For 10 point defects in crystals that contain sulfur, the table gives maximum atomic spin moment and density of states near the Fermi level as calculated with r2SCAN in the unnamed plane-wave code. The crystal structures were relaxed beforehand with another method, PBEsol.

```
crystal,crystal structure,defect,max. spin moment of an atom (μB),DOS within 0.4 eV of the Fermi level (states/eV per atom)
NdS,rock salt,"Nd vacancy, cell of 31 atoms",3.33,1.06
Co3S4,Fd-3m,"Co-on-S antisite, cell of 28 atoms",2.09,0.55
VCr2Te4SeS,–,"V-on-Cr antisite (6-fold site), sheet, cell of 27 atoms",2.45,0.54
Cr2FeS4,spinel,"Ti-doped, cell of 28 atoms",2.98,0.43
VS2,–,"Hf-doped, sheet, cell of 36 atoms",0.81,0.40
Mn2SeS,C2/m,"P-doped, +3.6% biaxial strain in the (11-20) plane, cell of 36 atoms",4.25,0.32
VTl2CS,P-6m2,"N-doped, cell of 35 atoms",1.11,0.24
In2FeS4,spinel,"O-doped, cell of 28 atoms",3.22,0.24
Nb3CrS6,P6_322,"Cr-on-Nb antisite (site 2 of 2), cell of 40 atoms",2.78,0.18
MnCdSeS,R3m,"Se vacancy, cell of 31 atoms",4.33,0.04
```

No clear link between the maximum atomic spin moment and the density of states near the Fermi level can be seen here. The density of states near the Fermi level is highest for the Nd vacancy in NdS (1.06 states/eV per atom) and lowest for the Se vacancy in MnCdSeS (0.04 states/eV per atom).